**Calculated maximum gap near the Fermi level and change in volume per atom of bismuth-doped crystals**

The 17 bismuth-doped crystals considered here were each calculated with PBE, using GPAW, and their maximum gap near the Fermi level and change in volume per atom are collected in the table.

```
crystal  crystal structure                                                               defect  max. gap near the Fermi level (eV)  change in volume (%)
Si7Sn                P-43m                                           Bi-doped, cell of 32 atoms                                 0.2                  2.16
Si3Ge5                P3m1                                           Bi-doped, cell of 72 atoms                                 0.2                  1.24
Si4Ge                   Cm                                           Bi-doped, cell of 30 atoms                                 0.5                  1.88
Ni2SiO4             spinel                                           Bi-doped, cell of 28 atoms                                 0.9                  6.91
ZnTe           zinc blende                                           Bi-doped, cell of 32 atoms                                 0.9                  0.43
MgZnO2              P4/mmm    Bi-doped, +3% biaxial strain in the (001) plane, cell of 32 atoms                                 1.1                  4.38
K2Te                  Immm    Bi-doped, +1% biaxial strain in the (110) plane, cell of 24 atoms                                 1.1                  0.74
Si4SnC5              I-4m2                                           Bi-doped, cell of 50 atoms                                 1.1                  0.58
Li2S                  Immm  Bi-doped, +3.6% biaxial strain in the (110) plane, cell of 24 atoms                                 1.2                  3.01
SiC            zinc blende                                           Bi-doped, cell of 54 atoms                                 1.4                  2.17
GeSiC2               P-4m2                                           Bi-doped, cell of 32 atoms                                 1.4                  2.81
HfSnO4                Cmmm  Bi-doped, +1.6% biaxial strain in the (100) plane, cell of 24 atoms                                 1.5                  1.56
NaYS2                 R-3m                                           Bi-doped, cell of 28 atoms                                 2.5                  0.97
CdF2              fluorite                                           Bi-doped, cell of 24 atoms                                 3.1                  4.63
SrHfO3                Imma                                           Bi-doped, cell of 30 atoms                                 3.1                  0.96
CaF2                  Pnma                                           Bi-doped, cell of 24 atoms                                 4.0                  6.55
PbF2                  Pnma                                           Bi-doped, cell of 24 atoms                                 4.2                  0.34
```

No clear relation between change in volume per atom and maximum gap near the Fermi level is apparent in this table. With a change in volume per atom of 6.91 %, Bi-doped Ni2SiO4 stands at the top of the set. Bi-doped PbF2 stands at the bottom, with 0.34 %.